**Films that contain yttrium: calculated surface energy, band gap and electron affinity**

For 10 films that contain yttrium, we calculated the surface energy, band gap and electron affinity with PBEsol, using the unnamed code, and the results are collected in the table below.

| crystal | crystal structure | film | surface energy (J/m²) | band gap (eV) | electron affinity (eV) |
|---|---|---|---|---|---|
| YCN(010) | C2/m | 7.4 Å | 1.26 | 0.158 | 2.734 |
| YScInN3(11-20) | P3m1 | 5.0 Å | 2.36 | 0.461 | 3.163 |
| Y2ScGaN4(11-20) | R3m | 8.2 Å | 2.10 | 0.633 | 2.546 |
| YSc3InN5(110) | I4mm | 4.6 Å | 1.07 | 0.836 | 2.467 |
| Y2ScInN4(010) | C2/m | 6.7 Å | 2.08 | 0.880 | 2.864 |
| YNbO4(100) | P2_1 | 15.3 Å | 1.05 | 2.596 | 4.236 |
| LaLuY2O6(11-20) | P3m1 | 5.5 Å | 1.36 | 2.627 | 1.438 |
| PaYO4(110) | I4_1/amd | 7.5 Å | 1.30 | 3.003 | 1.970 |
| LaYO3(10-10) | R32 | 3.5 Å | 0.72 | 3.237 | 1.733 |
| KYF4(11-20) | R-3m | 10.1 Å | 0.44 | 6.510 | 1.142 |

There is a broad tendency for the band gap to be smaller in crystals whose electron affinity is larger. An exception is YNbO4(100): its electron affinity is larger than that of YCN(010) (4.236 eV against 2.734 eV), yet its band gap is larger (2.596 eV against 0.158 eV). Y2ScInN4(010) and Y2ScGaN4(11-20) likewise do not follow the pattern: with an electron affinity of 2.864 eV, Y2ScInN4(010) lies above Y2ScGaN4(11-20) at 2.546 eV, but the band gap of Y2ScInN4(010), 0.880 eV, is larger than the 0.633 eV found for Y2ScGaN4(11-20).